Ionisation energy and layer spacing for a set of sheets that contain antimony

The table lists ionisation energy and layer spacing for 6 sheets that contain antimony, calculated with r2SCAN+D4 in VASP.

| crystal | form | ionisation energy (eV) | layer spacing (Å) |
|---|---|---|---|
| Sb2S3 | 3 layers | 5.75 | 9.32 |
| Sb2Se3 | 3 layers | 5.29 | 9.74 |
| Sb2TeSe2 | 2 layers | 5.40 | 9.91 |
| Bi2Sb2Te3Se3 | 2 layers | 5.21 | 10.11 |
| Sb2Te2Se | 2 layers | 4.91 | 10.20 |
| BiSbTe3 | 2 layers | 5.05 | 10.51 |

A larger layer spacing generally goes with a lower ionisation energy here, though not in every case. An exception: Sb2TeSe2 has a larger layer spacing than Sb2Se3 (9.91 Å against 9.74 Å), yet its ionisation energy is higher (5.40 eV against 5.29 eV). The ionisation energy ranges from 4.91 eV for Sb2Te2Se to 5.75 eV for Sb2S3.